**Crystals of space group P4/mmm: volume per atom and density**

The volume per atom and density of 11 crystals of space group P4/mmm were calculated with MACE at the MACE-MPA-0 level and are collected in the table. Unlike the other columns, the mean atomic mass comes straight from the formula rather than from the calculations.

```
crystal	volume per atom (Å³)	density (g/cm³)	mean atomic mass (u)
InSnTe2	32.055	6.329	122.2
CsNaAu2	31.929	7.149	137.5
SnPbSe2	28.963	6.935	121.0
Pt2TeSe	20.637	12.004	149.2
In3ClO4	15.466	5.957	55.5
Hf3SnPb2O9	14.326	9.370	80.8
CoIrSi4	14.200	7.084	60.6
La2ScFeO6	12.843	6.136	47.5
NiTc	12.643	10.284	77.8
Al3FeCo4	11.658	6.633	46.6
CoNi	10.962	8.909	58.8
```

Crystals with a higher mean atomic mass tend to have a larger volume per atom as well. One exception is NiTc, whose mean atomic mass of 77.8 u is higher than the 55.5 u of In3ClO4, whilst its volume per atom, 12.643 Å³, is smaller than 15.466 Å³. The 3 crystals that contain cobalt have a mean volume per atom of 12.273 Å³, against 21.108 Å³ for the rest.